The table below collects the volume per atom and formation energy for 13 crystals that contain nickel, computed with MS-B86bl in VASP. One column doesn't come from the calculations at all. The mean atomic mass follows directly from each formula.

```
crystal           volume per atom (Å³)  mean atomic mass (u)  formation energy (eV/atom)
NiC (Cmcm)                        8.17                    35                        0.60
TaNiGe (P6_3mc)                  14.20                   104                       -0.40
Al2Ni (P-62m)                    13.37                    38                       -0.45
NbNiGe (P6_3mc)                  14.29                    75                       -0.48
NiPd3Si8 (Pm-3m)                 15.28                    50                       -0.20
AlNiCuIr (Pmmm)                  12.30                    85                       -0.40
Ni2BC (C2/m)                      8.13                    35                        0.18
ZrNi4Cu (F-43m)                  12.34                    65                       -0.36
ZrNi4Sn (F-43m)                  13.47                    74                       -0.42
AlFeNiIr (Pmmm)                  12.60                    83                       -0.45
HfNiGe (P6_3mc)                  15.32                   103                       -0.79
ZrNiGe (P6_3mc)                  15.77                    74                       -0.85
AlCoNiIr (Pmmm)                  12.29                    84                       -0.40
```

If we look down the formation energy column, NiC has the highest formation energy, 0.60 eV/atom, while ZrNiGe has the lowest formation energy, -0.85 eV/atom. As a rough rule in this table, a higher formation energy goes along with a smaller volume per atom, with some exceptions. One exception is NiPd3Si8 against AlFeNiIr: NiPd3Si8 has the higher formation energy (-0.20 eV/atom against -0.45 eV/atom), yet its volume per atom is larger, 15.28 Å³ against 12.60 Å³. On average, the 4 crystals that contain germanium come to a formation energy of -0.63 eV/atom, while the remaining crystals average -0.21 eV/atom.